Table of density of states near the Fermi level and work function, calculated with PBE+rVV10L in VASP, covering 12 films that contain germanium. The crystal structures used here come from relaxations done with PBE.

| crystal | crystal structure | film | DOS within 0.2 eV of the Fermi level (states/eV per atom) | work function (eV) |
|---|---|---|---|---|
| NbGe2(0001) | P6_222 | 11.4 Å | 0.78 | 4.316 |
| TiVSi3Ge(100) | C2 | 8.3 Å | 0.65 | 4.366 |
| NiRuGe2(100) | P2_1 | 9.5 Å | 0.56 | 4.470 |
| Mn3Cr2Al5Ge5(100) | – | 10 Å, Cr at the surface | 0.54 | 4.524 |
| Mn3Al5Fe2Ge5(100) | – | 10 Å, Fe at the surface | 0.54 | 4.572 |
| MnAlGe(100) | – | 10 Å, Mn at the surface | 0.53 | 4.634 |
| Pt4SiGe(010) | C2/m | 8.0 Å | 0.53 | 5.102 |
| Na2Mn3Al5Ge5(100) | – | 10 Å, Na at the surface | 0.49 | 2.345 |
| TiGe2(010) | Fddd | 13.0 Å | 0.49 | 4.581 |
| NiGe(100) | Pnma | 13.5 Å | 0.48 | 4.651 |
| PtGe(100) | Pnma | 8.7 Å | 0.45 | 4.872 |
| LaIrGe3(100) | I4mm | 11.2 Å | 0.37 | 4.042 |

Range of density of states near the Fermi level: from 0.37 states/eV per atom for LaIrGe3(100) up to 0.78 states/eV per atom for NbGe2(0001). Plotted against the density of states near the Fermi level, the work function would show no clear pattern for these entries.